### Density of states near the Fermi level and mean nearest-neighbour distance of films that contain nickel

The table below gathers 10 films that contain nickel and gives their density of states near the Fermi level and mean nearest-neighbour distance, all calculated with PBEsol in Quantum ESPRESSO.

```
crystal	crystal structure	film	DOS within 0.2 eV of the Fermi level (states/eV per atom)	mean nearest-neighbour distance (Å)
Ni2Ir3W5(100)	–	11 Å, Ni at the surface	0.78	2.618
NiS(11-20)	R3m	4.7 Å	0.73	2.187
FeNiB2(110)	Amm2	4.1 Å	0.65	1.880
Al2CoNi(110)	P4/mmm	8.0 Å	0.61	2.416
CoNiSiGe(110)	Pmc2_1	8.4 Å	0.56	2.250
Co2NiSi6(100)	Immm	7.5 Å	0.52	2.296
NiRuGe2(010)	Pmc2_1	12.3 Å	0.51	2.372
NiPtSiGe(010)	Pmc2_1	11.8 Å	0.49	2.336
YNiSi3(100)	Cmmm	7.8 Å	0.46	2.395
NiSi(010)	Pmmn	14.6 Å	0.32	2.313
```

The mean nearest-neighbour distance and the density of states near the Fermi level show no clear connection in this table. Of all the crystals listed, Ni2Ir3W5(100) has the largest mean nearest-neighbour distance, namely 2.618 Å, and FeNiB2(110) the smallest, namely 1.880 Å. With a mean nearest-neighbour distance of 2.296 Å for Co2NiSi6(100) and 2.313 Å for NiSi(010), the two crystals are nearly matched, but their density of states near the Fermi level is not, at 0.52 states/eV per atom and 0.32 states/eV per atom.